### Calculated minimum optical phonon frequency and density of states near the Fermi level for crystals of four elements

All values in the table are calculated results: the minimum optical phonon frequency and density of states near the Fermi level of 11 crystals of four elements, obtained with PBEsol in the unnamed plane-wave code.

| crystal | structure | min. optical phonon at Γ (cm⁻¹) | DOS within 0.2 eV of the Fermi level (states/eV per atom) |
|---|---|---|---|
| Ba2InAsO6 | P4/mmm | -328 | 0.044 |
| TiTa2Nb2N5 | C2/m | -30 | 0.352 |
| Al4CoNi2Ir | Pmmm | 127 | 0.453 |
| ZrHfMo2N4 | P2/m | 135 | 0.302 |
| Si3Ge2PbC2 | P3m1 | 49 | 0.190 |
| ZrWTe2Se2 | P2/m | 73 | 0.621 |
| HfTiMoC | P6_3mc | -57 | 1.144 |
| ZrAlCN | P4/mmm | 99 | 0.245 |
| InCo4Sn2Sb | I4/mmm | -124 | 0.834 |
| Ti2V2SiGe | P4mm | 143 | 0.557 |
| Sb4TeSO4 | Cmmm | -93 | 0.093 |

In this table we could not see any clear relation between the density of states near the Fermi level and the minimum optical phonon frequency. In the phonon table, a negative frequency stands for an imaginary one, which means the structure is not stable in this form.